Using VASP 6.6.1 with r2SCAN, the band gaps were calculated for 6 crystals that contain titanium, and the table below gives the values. The crystal structures had been relaxed beforehand with PBE. The mean atomic mass in the table is not a result of the calculations but follows from the formula.

```
crystal,structure,band gap (eV),mean atomic mass (u)
Hf4TiSiGeSnO16,Pmmm,2.098,51.6
Ti2Ni2SiGe,Pmn2_1,0.000,52.3
CaTiO3,R3m,2.809,27.2
TiSiO4,I-4,4.435,23.3
HfTi3Si8,Imm2,0.000,45.6
CaTiSeO2,Amm2,2.021,39.8
```

A tendency can be seen for the mean atomic mass to be lower in crystals whose band gap is larger. Against this trend, Hf4TiSiGeSnO16 has a larger band gap than HfTi3Si8 (2.098 eV and 0.000 eV), but a mean atomic mass that is higher, 51.6 u as opposed to 45.6 u.